Computed values of ionisation energy and minimum direct gap for films with (010) faces that contain bromine

The 8 films with (010) faces that contain bromine in the table below are compared by their ionisation energy and minimum direct gap, which were computed with VASP 6.6.1 at the PBE level.

```
crystal        crystal structure                    film  ionisation energy (eV)  minimum direct gap (eV)
CuTe2Br(010)              P2_1/c                  12.0 Å                     5.5                      0.2
RbAuBr3(010)                C2/m                  11.2 Å                     6.3                      1.0
LaSeBr(010)                 Pnma                   9.0 Å                     6.3                      2.1
Ca2BrF3(010)                   –  8 Å, Br at the surface                     5.9                      2.4
KScBr4(010)                 Cmmm                   5.3 Å                     6.6                      2.7
LiAg3Br4(010)               C2/m                   4.1 Å                     6.3                      2.7
Li2AgBr3(010)               C2/m                   6.0 Å                     6.1                      2.9
CsPbBr3(010)                Pnma                   9.3 Å                     6.0                      3.3
```

There is no clear link between the minimum direct gap and the ionisation energy in the data collected here. The minimum direct gap ranges from 0.2 eV for CuTe2Br(010), which has the smallest minimum direct gap, up to 3.3 eV for CsPbBr3(010), which has the largest minimum direct gap.